This table holds calculated mean nearest-neighbour distance and density for 12 crystals of space group P4mm. I ran the calculations in UPET at the PET-OMat-S level.

| crystal | mean nearest-neighbour distance (Å) | density (g/cm³) |
|---|---|---|
| CuIrMo2 | 2.6441 | 12.74 |
| Ti3Al3RhRu5 | 2.6100 | 8.15 |
| MnCoNi3Pd3 | 2.5619 | 9.77 |
| IrRuSiGe | 2.5543 | 11.82 |
| MnFeCoPt | 2.5262 | 11.45 |
| Fe2CoNi | 2.4605 | 8.32 |
| MnCoNiCu | 2.4539 | 8.53 |
| Ni3PtSi4 | 2.3305 | 8.04 |
| Fe2Cu2AsP | 2.2921 | 7.64 |
| Ru4GeB | 2.2745 | 10.12 |
| Sr2TiPbO6 | 2.1066 | 5.74 |
| Sc2Al2GaInN6 | 2.0688 | 5.36 |

Where the density is higher, the mean nearest-neighbour distance tends to be larger too. One deviation concerns Ru4GeB and Ti3Al3RhRu5: with 10.12 g/cm³ against 8.15 g/cm³, Ru4GeB has the higher density, yet its mean nearest-neighbour distance, 2.2745 Å, is smaller than the 2.6100 Å of Ti3Al3RhRu5. The mean nearest-neighbour distance of CuIrMo2, 2.6441 Å, is the largest in the table, and that of Sc2Al2GaInN6, 2.0688 Å, is the smallest.